So what we're looking at is density of states near the Fermi level, maximum shift of a host atom, defect formation energy and outward shift of the neighbours for 9 carbon vacancies in crystals that contain nitrogen, all calculated with PBE in Quantum ESPRESSO.

| crystal | crystal structure | defect | DOS within 0.4 eV of the Fermi level (states/eV per atom) | max. shift of a host atom (Å) | defect formation energy (eV) | mean outward shift of neighbours (Å) |
|---|---|---|---|---|---|---|
| Zr2CN | P-3m1 | C vacancy (site 1 of 2), cell of 35 atoms | 0.28 | 0.127 | 1.33 | 0.11 |
| ZrHf2CN2 | I4/mmm | C vacancy, cell of 29 atoms | 0.30 | 0.112 | 1.69 | 0.07 |
| Zr4CN3 | R-3m | C vacancy, cell of 31 atoms | 0.31 | 0.076 | 1.71 | 0.08 |
| Ti2CN | R-3m | C vacancy, cell of 27 atoms | 0.33 | 0.114 | 0.80 | 0.11 |
| Hf2Ti3C2N3 | R3m | C vacancy (next to 3 Hf and 3 Ti), cell of 39 atoms | 0.35 | 0.116 | 1.35 | 0.08 |
| Ti4CN3 | R-3m | C vacancy, cell of 31 atoms | 0.40 | 0.084 | 1.04 | 0.08 |
| TiVCN | R3m | C vacancy, cell of 27 atoms | 0.49 | 0.168 | 0.38 | 0.15 |
| Zr3CN | R3c | C vacancy, cell of 29 atoms | 0.66 | 0.089 | 1.61 | 0.05 |
| V3CN2 | P-3m1 | C vacancy, cell of 23 atoms | 0.75 | 0.107 | 0.00 | 0.09 |

- For defect formation energy, the two ends are the C vacancy in Zr4CN3 at 1.71 eV and the C vacancy in V3CN2 at 0.00 eV.
- Now compare defect formation energy with outward shift of the neighbours: crystals with a higher defect formation energy mostly have a smaller outward shift of the neighbours.
- Not every crystal fits, though. The C vacancy in Zr4CN3 has a defect formation energy of 1.71 eV against 1.61 eV for the C vacancy in Zr3CN, but its outward shift of the neighbours, at 0.08 Å, is larger than the 0.05 Å of the C vacancy in Zr3CN.

The defects are neutral, and their energies are for atoms exchanged with the pure elements.